I ran PET-OMat-S calculations in UPET 0.3.1 for 13 crystals that contain tantalum, and the table collects their elastic constant C11, elastic constant C33 and mean nearest-neighbour distance.

| crystal | C11 (GPa) | C33 (GPa) | mean nearest-neighbour distance (Å) |
|---|---|---|---|
| TiTa2Nb2N5 (R-3m) | 390.22 | 350.0 | 2.1865 |
| HfTaSi2 (R-3m) | 201.74 | 162.8 | 2.6040 |
| NaLiTaNbS6 (R3) | 77.63 | 43.0 | 2.4254 |
| TaRe2 (CdI2 type) | 457.16 | 431.9 | 2.7246 |
| Ba2TaFeO6 (P4/mmm) | 291.15 | 194.1 | 2.1689 |
| TaMoN (P3m1) | 350.92 | 412.7 | 2.1510 |
| Ti2TaRu3 (P4/mmm) | 346.49 | 338.6 | 2.6847 |
| TaWC (P3m1) | 446.88 | 460.9 | 2.1524 |
| TaAlGa2 (I-4m2) | 225.60 | 255.9 | 2.7068 |
| TaNiGe (P6_3mc) | 294.83 | 283.3 | 2.4877 |
| TiTaSi2 (P4/mmm) | 190.07 | 324.4 | 2.5603 |
| TaNbC2 (R-3m) | 517.32 | 479.0 | 2.2370 |
| Ti2Ta2NiIr5 (P4mm) | 189.05 | 407.8 | 2.6667 |

I see a general tendency for a higher elastic constant C33 to go with a higher elastic constant C11. One case against the trend: for Ti2Ta2NiIr5 the elastic constant C33 is 407.8 GPa and the elastic constant C11 is 189.05 GPa, for Ba2TaFeO6 the elastic constant C33 is 194.1 GPa and the elastic constant C11 is 291.15 GPa. The higher elastic constant C33 here comes with the lower elastic constant C11. Of all entries, TaNbC2 has the highest elastic constant C33, at 479.0 GPa, and NaLiTaNbS6 has the lowest, at 43.0 GPa.